## Table of transverse speed of sound, shear modulus and effective hole mass for crystals that contain aluminium

For 13 crystals that contain aluminium, transverse speed of sound, shear modulus and effective hole mass were calculated with PBEsol using the unnamed plane-wave code. The results are listed below. Mean atomic mass comes directly from the chemical formula, not from the calculations.

| crystal | transverse speed of sound (km/s) | shear modulus (GPa) | mean atomic mass (u) | hole mass (mₑ) |
|---|---|---|---|---|
| Al3Ga2InSb6 (Pm) | 2.377 | 27.97 | 88.8 | 0.097 |
| Al3InSbAs3 (Cm) | 2.728 | 32.78 | 67.8 | 0.155 |
| AlGaCu2Te4 (I-4) | 2.146 | 26.19 | 91.8 | 0.190 |
| Al4GeSb2Se (I-42m) | 2.730 | 29.50 | 62.9 | 0.195 |
| Al2Ga2GeSb2Te (C2) | 2.482 | 29.44 | 79.6 | 0.224 |
| Al3Ga3AsP5 (Cm) | 3.700 | 47.60 | 43.3 | 0.257 |
| AlInBP3 (Cm) | 3.819 | 53.89 | 40.9 | 0.275 |
| Al4CdAs4S (R3m) | 2.947 | 34.43 | 55.2 | 0.278 |
| ZnAlPSe (R3m) | 3.077 | 37.39 | 50.6 | 0.296 |
| Al2GaIn3N6 (P31m) | 3.554 | 73.89 | 46.0 | 0.339 |
| Al2CuAgS4 (I-4) | 2.715 | 28.01 | 44.2 | 0.735 |
| Al5B3N8 (Pm) | 6.316 | 133.29 | 17.5 | 0.925 |
| Al3InO6 (R-3) | 4.719 | 106.64 | 29.2 | 1.973 |

Transverse speed of sound generally follows shear modulus: crystals whose shear modulus is higher mostly have a higher transverse speed of sound. Al3InSbAs3 and Al4GeSb2Se run against this tendency. Al3InSbAs3 has the higher shear modulus, 32.78 GPa against 29.50 GPa, yet its transverse speed of sound is lower: 2.728 km/s against 2.730 km/s. Mean transverse speed of sound is 2.579 km/s for the 4 crystals that contain antimony and 3.666 km/s for the rest. Of all entries, Al5B3N8 shows the highest transverse speed of sound and AlGaCu2Te4 the lowest: 6.316 km/s against 2.146 km/s.